# Results for crystals of space group C2: mean nearest-neighbour distance and Young's modulus

Here the calculated mean nearest-neighbour distance and Young's modulus are shown for 8 crystals of space group C2. The values come from PBEsol calculations carried out in the unnamed plane-wave code.

| crystal | mean nearest-neighbour distance (Å) | Young's modulus (GPa) |
|---|---|---|
| Hf2SnO6 | 1.935 | 14 |
| Zr2SnO6 | 1.943 | 14 |
| SiC3O8 | 1.390 | 203 |
| Ga4Cu2P2Se3S | 2.327 | 97 |
| Ga2CuAgTe2Se2 | 2.484 | 60 |
| Al2Ag2TeSe3 | 2.483 | 49 |
| Ti2SnO6 | 1.819 | 18 |
| YScTa2O8 | 1.952 | 186 |

If only the 3 crystals that contain tin are considered, the mean Young's modulus is 15 GPa. The remaining crystals give a mean of 119 GPa. There is no clear connection here between the Young's modulus and the mean nearest-neighbour distance.